## Point defects in crystals that contain aluminium compared by maximum gap near the Fermi level and maximum atomic spin moment

Below are 13 point defects in crystals that contain aluminium. For each, maximum gap near the Fermi level and maximum atomic spin moment were computed with revPBE in SIESTA. The geometries come from an earlier relaxation with PBE.

| crystal | crystal structure | defect | max. gap near the Fermi level (eV) | max. spin moment of an atom (μB) |
|---|---|---|---|---|
| Al2Ga2GeO8 | Cm | Al vacancy (6-fold site), cell of 25 atoms | 2.45 | 0.68 |
| AlBi3O6 | R3 | Ge-doped, cell of 30 atoms | 1.86 | 0.35 |
| Al2GaN3 | Immm | N vacancy (site 2 of 2), cell of 29 atoms | 2.09 | 0.17 |
| Al3GaO6 | R3 | Hg-doped, cell of 40 atoms | 3.34 | 0.15 |
| AlGaIn2O6 | P-6m2 | In vacancy, cell of 29 atoms | 1.68 | 0.37 |
| Al2O3 | C2/m | F interstitial, cell of 31 atoms | 4.42 | 0.23 |
| ScAlGa2O6 | Cm | Ga vacancy (site 2 of 2), cell of 29 atoms | 2.58 | 0.65 |
| AlInO3 | R32 | In vacancy, cell of 39 atoms | 2.08 | 0.49 |
| AlN | P6_3/mmc | N interstitial, cell of 49 atoms | 2.58 | 0.31 |
| Sc2AlGaO6 | R3 | Sn-doped, cell of 40 atoms | 2.99 | 0.34 |
| MgAlInO4 | R3m | In vacancy, cell of 27 atoms | 2.46 | 0.60 |
| AlGa2InO6 | R3 | Hg-doped, cell of 40 atoms | 1.57 | 0.12 |
| YAl2GaN4 | P3m1 | N vacancy (next to 1 Al), cell of 31 atoms | 0.90 | 0.20 |

The maximum atomic spin moment does not follow the maximum gap near the Fermi level in any clear way.